For 9 crystals of space group C2/m, the table lists volume per atom, density and formation energy as calculated at the r2SCAN+D3(BJ) level in the unnamed code.

```
crystal	volume per atom (Å³)	density (g/cm³)	formation energy (eV/atom)
BiSbSe3	28.5	6.61	-0.3070
Zr3Hf2S10	22.6	4.66	-1.8862
Mg2GeSnO6	9.9	5.65	-2.2349
BiSbS3	25.8	5.49	-0.3784
ScAlN2	9.8	4.24	-1.7734
HfTaNb2S8	20.0	5.55	-1.4019
BiSbTe3	33.9	6.98	-0.1362
AsPTe3	27.1	6.00	0.1078
HfSn3Se2S6	23.8	5.14	-0.8172
```

The formation energy is highest for AsPTe3 and lowest for Mg2GeSnO6. As a rule, a higher formation energy goes with a larger volume per atom in this table, with some exceptions. The tendency does not hold for ScAlN2 and Zr3Hf2S10. Although ScAlN2 has the higher formation energy, -1.7734 eV/atom compared with -1.8862 eV/atom, its volume per atom of 9.8 Å³ is smaller than the 22.6 Å³ of Zr3Hf2S10. The series BiSbS3 -0.3784 eV/atom, BiSbSe3 -0.3070 eV/atom, BiSbTe3 -0.1362 eV/atom changes only one element, down the group, and the formation energy increases each time. The 3 crystals that contain antimony have a mean formation energy of -0.2739 eV/atom, against -1.3343 eV/atom for the others.